# A table of mean nearest-neighbour distance, effective hole mass and formation energy for crystals of space group P3m1 that contain oxygen

For 11 crystals of space group P3m1 that contain oxygen, the mean nearest-neighbour distance, effective hole mass and formation energy were computed with PBE. The program used was VASP. The table summarises the results.

\begin{tabular}{lrrr}
\hline
crystal & mean nearest-neighbour distance (Å) & hole mass (mₑ) & formation energy (eV/atom) \\
\hline
LiYTeO & 2.1868 & 0.4 & -1.8766 \\
LiYSeO & 2.1788 & 0.6 & -2.1785 \\
LuY2ScO6 & 2.2189 & 0.9 & -3.5134 \\
MgBeO2 & 1.7489 & 1.2 & -2.5301 \\
YScAl2O6 & 2.0324 & 1.3 & -2.9027 \\
LaScAl2O6 & 2.1035 & 1.3 & -2.7648 \\
MgNiO2 & 2.1111 & 1.6 & -1.6590 \\
SnC3O8 & 1.3690 & 1.6 & -0.7366 \\
VAl2SbO8 & 1.7369 & 2.0 & -2.2527 \\
MgZn2GeO4 & 2.0177 & 2.7 & -1.5353 \\
MgCoO2 & 1.9811 & 3.8 & -1.6482 \\
\hline
\end{tabular}

Of the crystals in the table, LuY2ScO6 has the largest mean nearest-neighbour distance, 2.2189 Å, and SnC3O8 has the smallest, 1.3690 Å. When we compare effective hole mass and mean nearest-neighbour distance, we find that they tend to move in opposite directions: a larger effective hole mass mostly goes with a smaller mean nearest-neighbour distance. The tendency does not hold for every pair. Compare MgNiO2 and MgBeO2: MgNiO2 has the larger effective hole mass (1.6 mₑ against 1.2 mₑ), while its mean nearest-neighbour distance is larger (2.1111 Å against 1.7489 Å).